# Calculated mean nearest-neighbour distance and work function for single layers that contain sulfur

This memo covers 8 single layers that contain sulfur. For each one the table gives mean nearest-neighbour distance and work function, as calculated with PBE in GPAW.

```
crystal     mean nearest-neighbour distance (Å)  work function (eV)
Au2Te2S                                   2.730                4.77
Hf4Te4SeS3                                2.678                4.89
TaVSe2S2                                  2.459                5.12
PtMoS4                                    2.413                5.25
TaSnSe3S                                  2.562                5.27
Ga2Au2TeS3                                2.396                5.41
VWS4                                      2.378                5.88
TaWS4                                     2.437                5.88
```

Of all the crystals listed, Au2Te2S has the largest mean nearest-neighbour distance (2.730 Å) and VWS4 the smallest (2.378 Å). Sorting by work function mostly sorts by mean nearest-neighbour distance in reverse: crystals with a larger work function generally show a smaller mean nearest-neighbour distance. The trend breaks for TaWS4 and Ga2Au2TeS3. With 5.88 eV against 5.41 eV, the work function of TaWS4 is larger, while its mean nearest-neighbour distance of 2.437 Å is larger than the 2.396 Å of Ga2Au2TeS3.